Here we collect calculated bulk modulus, volume per atom and minimum optical phonon frequency for 11 crystals that contain indium. The calculations used PBE and were run in VASP 6.6.1.

| crystal | structure | bulk modulus (GPa) | volume per atom (Å³) | min. optical phonon at Γ (cm⁻¹) |
|---|---|---|---|---|
| Sc3InN4 | P4/mmm | 187.15 | 11.9 | 117.9 |
| Al2Ga3InN6 | P-4m2 | 168.29 | 12.0 | 91.7 |
| Sc2GaInO6 | P-3m1 | 153.32 | 12.6 | 61.7 |
| ScAl2InN4 | I-4 | 158.97 | 12.8 | 184.6 |
| ScInCu2O4 | P2/m | 126.16 | 13.7 | 44.8 |
| Sc5InN6 | R32 | 155.32 | 13.8 | 143.8 |
| InBiN2 | R-3m | 137.41 | 15.1 | -27.3 |
| Na2InCuP2 | P-4m2 | 43.10 | 20.3 | 44.7 |
| In4Se3S3 | R32 | 62.52 | 24.8 | 47.1 |
| AlGa2InSb4 | Cm | 42.96 | 31.6 | 33.7 |
| Ba2InBi | Amm2 | 24.97 | 42.2 | 41.2 |

The volume per atom ranges from 11.9 Å³ for Sc3InN4 to 42.2 Å³ for Ba2InBi. The bulk modulus and the volume per atom tend to move in opposite directions here: a higher bulk modulus usually comes with a smaller volume per atom.

ScAl2InN4 and Sc2GaInO6 go against this trend. ScAl2InN4 has the higher bulk modulus of the two (158.97 GPa against 153.32 GPa), yet its volume per atom (12.8 Å³) is larger than that of Sc2GaInO6 (12.6 Å³). The mean volume per atom is 13.0 Å³ for the 5 crystals that contain scandium and 24.3 Å³ for all others. In the phonon table, negative frequencies are the usual way of writing imaginary ones. An imaginary frequency means the structure is not stable in this form.